The table below lists the effective hole mass and band gap of 11 crystals of space group C2/m, calculated with PBEsol in VASP. Prior to these calculations, all structures were relaxed with PBE. Mean atomic masses are included for reference. They follow from the formula and are not outputs of the calculations.

| crystal | hole mass (mₑ) | band gap (eV) | mean atomic mass (u) |
|---|---|---|---|
| HfSn3O8 | 1.56 | 1.64 | 55 |
| SiGeSn2O8 | 1.40 | 1.05 | 39 |
| Sc3GaIn2N6 | 0.61 | 0.32 | 43 |
| HgSiO3 | 1.36 | 0.37 | 55 |
| Sc4In3N7 | 0.47 | 1.35 | 44 |
| NaZr2BiO6 | 1.73 | 3.22 | 51 |
| Lu2Si2O7 | 2.60 | 4.58 | 47 |
| Sc2Si2O7 | 3.17 | 4.28 | 23 |
| Hf2SiGeO8 | 1.74 | 1.45 | 49 |
| Sc4InN5 | 0.50 | 0.68 | 36 |
| BiSbTe2S | 0.42 | 0.39 | 124 |

As a rule, the crystals whose effective hole mass is larger are also those whose band gap is larger. The tendency is not without exceptions. The tendency does not hold for HgSiO3 and Sc4In3N7: with 1.36 mₑ the effective hole mass of HgSiO3 is larger than the 0.47 mₑ of Sc4In3N7, while the band gap of HgSiO3, 0.37 eV, is smaller than that of Sc4In3N7, 1.35 eV.